### Maximum atomic spin moments of crystals of three elements

This file holds maximum atomic spin moments for 8 crystals of three elements. The values come from revTPSS calculations run in VASP. Before these calculations, all structures had been relaxed with PBEsol. The column for mean atomic mass is taken from the formula. No calculation was needed for it.

```json
[
  {"crystal": "Ta4CoNi (P4/mmm)", "max. spin moment of an atom (μB)": 0.9, "mean atomic mass (u)": 140},
  {"crystal": "Fe2CoPt2 (I4mm)", "max. spin moment of an atom (μB)": 2.8, "mean atomic mass (u)": 112},
  {"crystal": "Ta3VC2 (P6_3/mmc)", "max. spin moment of an atom (μB)": 1.4, "mean atomic mass (u)": 103},
  {"crystal": "DyTaO4 (P2/c)", "max. spin moment of an atom (μB)": 4.7, "mean atomic mass (u)": 68},
  {"crystal": "Cd5CuO6 (P31m)", "max. spin moment of an atom (μB)": 0.6, "mean atomic mass (u)": 60},
  {"crystal": "VMnB (Fmmm)", "max. spin moment of an atom (μB)": 0.6, "mean atomic mass (u)": 39},
  {"crystal": "MgCoF4 (Cmmm)", "max. spin moment of an atom (μB)": 2.7, "mean atomic mass (u)": 27},
  {"crystal": "LiVF3 (R-3)", "max. spin moment of an atom (μB)": 2.4, "mean atomic mass (u)": 23}
]
```

Knowing the mean atomic mass of a crystal here does not help predict its maximum atomic spin moment.